## The net spin moments per atom of crystals that contain oxygen

Calculations with SCAN in VASP 6.6.1 give the net spin moments per atom of the 10 crystals that contain oxygen listed below. Before these calculations, all structures were relaxed with a different method, PBEsol. No calculation enters the mean atomic mass, which is fixed by the formula of each crystal.

| crystal | structure | mean atomic mass (u) | net moment per atom (μB) |
|---|---|---|---|
| NbVO4 | Pc | 34.6 | 0.33 |
| AlFe2BiO6 | R3 | 44.4 | 0.00 |
| Hf2TiNbO8 | Pmmm | 52.1 | 0.03 |
| LiCrO2 | C2/m | 22.7 | 0.00 |
| VMnPb3O8 | R3m | 65.8 | 0.15 |
| VO2 | P4_2/mnm | 27.6 | 0.33 |
| CaFe2S2O | Pmmn | 38.6 | 1.33 |
| Cr2CoO4 | spinel | 32.4 | 1.29 |
| TaNbFe2O8 | Imm2 | 42.8 | 0.83 |
| MgCo4NiO8 | F-43m | 31.9 | 0.14 |

The mean atomic mass does not follow the net spin moment per atom in any clear way within this set. Not all of these crystals are necessarily accessible. Calculations like these cannot decide that, and some structures exist only on paper.